# Computed maximum zone-centre phonon frequency without LO shift and density for a set of crystals that contain phosphorus

For 15 crystals that contain phosphorus, the maximum zone-centre phonon frequency without LO shift and density were calculated with PET-OMAD-S in UPET, and the table gathers the results. Unlike the other columns, the mean atomic mass comes straight from the formula rather than from the calculations.

```
crystal           max. phonon at Γ, no LO shift (cm⁻¹)  mean atomic mass (u)  density (g/cm³)
TaNb5P6 (Pmm2)                                  387.89                  69.3              7.4
Ta5P6 (P6_3/mcm)                                423.00                  99.1             10.2
GaSbP6 (R3m)                                    389.51                  47.2              4.2
BaCu2AsP (P4mm)                                 292.11                  74.1              5.3
Ni2AsP (P-6m2)                                  324.11                  55.8              7.1
AlGa7As5P3 (Pm)                                 420.64                  61.4              4.7
Mn2P (I4/mcm)                                   548.53                  46.9              7.4
InB3P4 (R3m)                                    775.11                  33.9              3.9
Sn3P4 (P6_3/m)                                  372.12                  68.6              4.0
SnPN3 (Amm2)                                   1068.59                  38.3              4.6
Zn2PI (P-6m2)                                   235.29                  72.2              5.8
Mg4PI5 (P-62m)                                  381.86                  76.3              3.7
InBSbP (Pmm2)                                   771.27                  69.6              5.4
Al2SbP2N (I-4m2)                                522.65                  41.9              3.8
GaBPN (P3m1)                                    857.20                  31.4              4.5
```

- No other crystal in the table reaches the maximum zone-centre phonon frequency without LO shift of SnPN3, 1068.59 cm⁻¹, and none falls below that of Zn2PI, 235.29 cm⁻¹.
- In most rows, maximum zone-centre phonon frequency without LO shift and mean atomic mass pull in opposite directions: a higher maximum zone-centre phonon frequency without LO shift usually comes with a lower mean atomic mass.
- The rule does not hold for every pair. Ta5P6 has a higher maximum zone-centre phonon frequency without LO shift than Ni2AsP (423.00 cm⁻¹ against 324.11 cm⁻¹), yet a higher mean atomic mass (99.1 u against 55.8 u).
- The maximum zone-centre phonon frequency without LO shift of Ta5P6 is 423.00 cm⁻¹, almost that of AlGa7As5P3, 420.64 cm⁻¹. Their mean atomic masses, 99.1 u and 61.4 u, are clearly apart.
- A mean maximum zone-centre phonon frequency without LO shift of 816.15 cm⁻¹ for the 3 crystals that contain nitrogen stands against 443.45 cm⁻¹ for all the others.

Calculations of this kind do not show whether all of these crystals can be made. Some of them exist only on paper.